**Calculated band gaps for crystals that contain antimony**

The values of band gaps shown here for 15 crystals that contain antimony were obtained from calculations with r2SCAN+D3(BJ)-ATM, run in the unnamed plane-wave code. The geometries of the crystals come from an earlier relaxation with PBE+D3(BJ). The mean atomic mass depends only on the formula of a crystal and is therefore not part of the calculated results.

| crystal | structure | mean atomic mass (u) | band gap (eV) |
|---|---|---|---|
| ScCuSbCl | R3m | 66.43 | 0.00 |
| GaSbTe3 | C2/m | 114.86 | 0.00 |
| Sb4As3Br3 | C2/m | 95.15 | 0.00 |
| BiSb2I2Cl | Pmc2_1 | 123.62 | 0.00 |
| BiSbTe2Se | C2/m | 132.98 | 0.15 |
| BiSbTe3 | C2/m | 142.71 | 0.17 |
| BiSb3Te5Se | R3m | 129.12 | 0.24 |
| Bi3SbTe6 | Cm | 151.43 | 0.37 |
| Al2SbBr | Cm | 63.91 | 0.39 |
| Bi6Sb2Te10SeS | P1 | 144.22 | 0.44 |
| Sb2AsI2Cl | Pmc2_1 | 101.28 | 0.57 |
| Sb4Te3S3 | Cm | 96.60 | 0.59 |
| Sb2PI2Cl | Pmc2_1 | 93.96 | 0.63 |
| ScSbTeSe2 | R3m | 90.45 | 0.65 |
| Sb2Se3 | Pnma | 96.09 | 0.99 |

Sb4Te3S3 and Sb2Se3 have nearly the same mean atomic mass (96.60 u and 96.09 u), yet their band gaps differ clearly: 0.59 eV and 0.99 eV. In this table, mean atomic mass and band gap show no clear relation to each other.